### Calculated substitution energy, change in volume per atom and distance to the site's neighbours of tellurium-doped crystals that contain phosphorus

In the table that follows, 17 tellurium-doped crystals that contain phosphorus are listed together with their substitution energy, change in volume per atom and distance to the site's neighbours, as calculated with PET-OMat-S in UPET.

```
crystal     crystal structure                                                                defect  substitution energy (eV)  change in volume (%)  mean distance to neighbours (Å)
B3AsP2                   Imm2                                            Te-doped, cell of 30 atoms                     1.925                  1.79                             2.23
Al2PN                     R3m                                            Te-doped, cell of 28 atoms                     1.621                  3.15                             2.54
Pd8PI                     P-4                                            Te-doped, cell of 40 atoms                     1.496                  1.96                             2.59
Mg2PCl                    R3m  Te-doped, +1.2% biaxial strain in the (0001) plane, cell of 28 atoms                     1.455                  4.65                             2.82
LiCrPBr                  P3m1                                            Te-doped, cell of 36 atoms                     1.212                  0.51                             2.78
AlP                  wurtzite                                            Te-doped, cell of 36 atoms                     0.967                  1.76                             2.67
GaAlP2                    R3m                                            Te-doped, cell of 28 atoms                     0.761                  2.47                             2.68
Al3AsP2                  P3m1                                            Te-doped, cell of 24 atoms                     0.737                  1.76                             2.67
GaP               zinc blende                                            Te-doped, cell of 32 atoms                     0.713                  2.53                             2.68
AlGa5As3P3                 Pm                                            Te-doped, cell of 24 atoms                     0.622                  2.60                             2.68
Al4As3P                  Pmm2                                            Te-doped, cell of 32 atoms                     0.542                  1.41                             2.71
AlGa2As2P                P3m1                                            Te-doped, cell of 24 atoms                     0.533                  2.56                             2.70
CdGeP2                  I-42d                                            Te-doped, cell of 32 atoms                     0.424                  2.65                             2.78
Mg3P2                    Ia-3                                            Te-doped, cell of 40 atoms                     0.362                  1.97                             2.88
AlIn5As2P4               P3m1                                            Te-doped, cell of 48 atoms                     0.070                  1.16                             2.87
Ga2In6As7P                 Pm                                            Te-doped, cell of 32 atoms                    -0.042                  1.91                             2.91
In7As4P3                   R3                                            Te-doped, cell of 28 atoms                    -0.098                  2.15                             2.91
```

At one end of the range lies Te-doped B3AsP2, with a substitution energy of 1.925 eV, and at the other end lies Te-doped In7As4P3, with a substitution energy of -0.098 eV. As a rule, though not without exceptions, the crystals with the higher substitution energies are those with the smaller distances to the site's neighbours. The tendency does not hold for Te-doped Mg2PCl and Te-doped AlGa5As3P3. Here Te-doped Mg2PCl has the higher substitution energy (1.455 eV, against 0.622 eV for Te-doped AlGa5As3P3), but its distance to the site's neighbours, 2.82 Å, is larger than the 2.68 Å found for Te-doped AlGa5As3P3. The 3 crystals that contain indium have a mean substitution energy of -0.023 eV, while the mean for the remaining crystals is 0.955 eV.